## Surface energy and mean nearest-neighbour distance of films that contain oxygen

This brief covers 10 films that contain oxygen. For each, it gives surface energy and mean nearest-neighbour distance. The values come from MACE-MPA-0+D3(BJ) calculations run in MACE 0.3.16.

```
crystal	crystal structure	film	surface energy (J/m²)	mean nearest-neighbour distance (Å)
ScGaO3(100)	C2/m	19.0 Å	0.837	1.897
YAuO2(10-10)	P6_3/mmc	15.3 Å	1.031	2.086
Ti2O3(100)	Pnma	7.9 Å	1.622	1.954
SiO2(110)	rutile	9.0 Å	1.586	1.750
HfTiO4(001)	P2_1/c	7.8 Å	1.465	1.929
ThGeO4(001)	I4_1/a	14.3 Å	1.115	1.878
TiSiO4(010)	Cmmm	9.4 Å	1.351	1.816
Sc2O3(10-11)	R-3c	4.4 Å	1.669	1.999
CdTiO3(10-11)	R-3	13.0 Å	1.274	1.932
LaSO(110)	Cmce	10.7 Å	1.219	2.220
```

No crystal here exceeds Sc2O3(10-11) in surface energy, at 1.669 J/m². None falls below ScGaO3(100), at 0.837 J/m². There is no clear pattern between the surface energy and the mean nearest-neighbour distance in this data.